Sheets that contain gallium: band gap and mean nearest-neighbour distance

For 8 sheets that contain gallium we have calculated the band gap and mean nearest-neighbour distance with LDA, using CP2K 2026.2, and the results are collected in the following table.

```
crystal	band gap (eV)	mean nearest-neighbour distance (Å)
GaSb	0.000	2.728
GaIn3Te4	1.454	2.697
GaIn3Se4	1.614	2.551
GaSb3Te5Se	0.167	2.814
GaIn3S4	1.869	2.425
Ga2Te2Se	0.000	2.702
Ga2GeSe4	0.000	2.532
Ga6SeS5	2.225	2.325
```

- In most cases, a crystal with a larger band gap has a smaller mean nearest-neighbour distance, though this should be read as a tendency rather than a strict rule.
- The tendency does not hold for GaIn3Te4 and Ga2GeSe4. With a larger band gap (1.454 eV against 0.000 eV), GaIn3Te4 still has a larger mean nearest-neighbour distance (2.697 Å against 2.532 Å).
- We see the same kind of departure in GaSb3Te5Se and Ga2Te2Se. Of the two, GaSb3Te5Se has the larger band gap, with 0.167 eV against 0.000 eV for Ga2Te2Se, and yet the mean nearest-neighbour distance of GaSb3Te5Se, 2.814 Å, is larger than that of Ga2Te2Se, 2.702 Å.
- The 3 crystals that contain indium have a mean band gap of 1.646 eV, while the remaining ones average 0.478 eV.